Crystals that contain indium: formation energy, longitudinal speed of sound and bulk modulus

I calculated the formation energy, longitudinal speed of sound and bulk modulus of 10 crystals that contain indium with PBEsol in GPAW 26.7.0, and the table below lists the results.

```
crystal,structure,formation energy (eV/atom),longitudinal speed of sound (km/s),bulk modulus (GPa)
InBSb2,P-4m2,0.384,4.057,64
Al4GaInAs6,C222,-0.367,5.243,69
InPO4,I4_1/amd,-2.008,6.656,150
Li3In,Fm-3m,-0.258,3.888,27
InBiTe2,R-3m,-0.229,3.034,39
InCd2AuSe4,I-42m,-0.409,3.425,57
YInSi2O7,C2,-2.772,7.056,146
In3As2P,C222_1,-0.208,4.257,60
InSbTe2,R-3m,-0.165,3.277,41
InBAsP,R3m,0.123,5.343,82
```

Where the bulk modulus is higher, the longitudinal speed of sound tends to be higher too, with some exceptions. An exception I find is InSbTe2, whose bulk modulus (41 GPa) is higher than that of Li3In (27 GPa) while its longitudinal speed of sound (3.277 km/s) is lower than that of Li3In (3.888 km/s). InPO4 has the highest bulk modulus in the table, 150 GPa, and Li3In the lowest, 27 GPa.